Table of effective electron mass and minimum direct gap for crystals that contain gallium

We calculate the effective electron mass and minimum direct gap of 10 crystals that contain gallium with vdW-DF, using SIESTA, and collect the results in the table below. The crystal structures were relaxed with PBEsol before these calculations. The formula alone fixes the mean atomic mass, so this column does not come from the calculations.

```
crystal              electron mass (mₑ)  mean atomic mass (u)  minimum direct gap (eV)
Ga2InBN4 (Pm)                     0.206                 40.14                     1.53
Zn4Ga2O7 (P6_3/mmc)               0.212                 39.46                     1.38
YGa2BN4 (Pm)                      0.228                 36.90                     1.92
ScGa2BN4 (Pm)                     0.295                 31.41                     2.73
LaAl2Ga5O12 (R3)                  0.301                 36.67                     2.87
YAl2Ga5O12 (R3)                   0.307                 34.17                     3.42
AlGa2BN4 (Pm)                     0.323                 29.16                     3.20
ScAl2Ga5O12 (R3)                  0.324                 31.98                     3.72
ScAlGaInO6 (R3)                   0.362                 35.25                     3.32
Al2Ga5BiO12 (R3)                  0.472                 40.18                     2.70
```

The effective electron mass is largest for Al2Ga5BiO12, at 0.472 mₑ, and smallest for Ga2InBN4, at 0.206 mₑ. As the effective electron mass rises, the minimum direct gap tends to rise too. Al2Ga5BiO12 does not fit this tendency: its effective electron mass is larger than that of YAl2Ga5O12 (0.472 mₑ against 0.307 mₑ), yet its minimum direct gap is smaller, 2.70 eV against 3.42 eV.

Not every crystal here is known to exist. Calculations of this kind do not show which ones can be made.